The following table gathers the effective electron mass, effective hole mass and volume per atom of 6 crystals that contain copper. All values come from calculations with rSCAN, carried out in GPAW 26.7.0.

| crystal | electron mass (mₑ) | hole mass (mₑ) | volume per atom (Å³) |
|---|---|---|---|
| TaCu3S4 (P-43m) | 1.20 | 0.8 | 20.8 |
| TaCu3Se4 (P-43m) | 1.05 | 0.6 | 22.8 |
| TaCu3Te4 (P-43m) | 0.98 | 0.4 | 26.5 |
| CuBr (zinc blende) | 0.18 | 0.6 | 22.8 |
| CuI (zinc blende) | 0.18 | 0.5 | 27.7 |
| Cu3SbS4 (I-43m) | 0.18 | 1.5 | 17.9 |

In the table, CuI has the largest volume per atom and Cu3SbS4 the smallest, with values of 27.7 Å³ and 17.9 Å³ respectively. The table suggests that the effective hole mass generally runs against the volume per atom: crystals whose volume per atom is larger mostly have an effective hole mass that is smaller. The tendency does not hold for CuI and TaCu3Te4. With a larger volume per atom (27.7 Å³ against 26.5 Å³), CuI still has a larger effective hole mass (0.5 mₑ against 0.4 mₑ).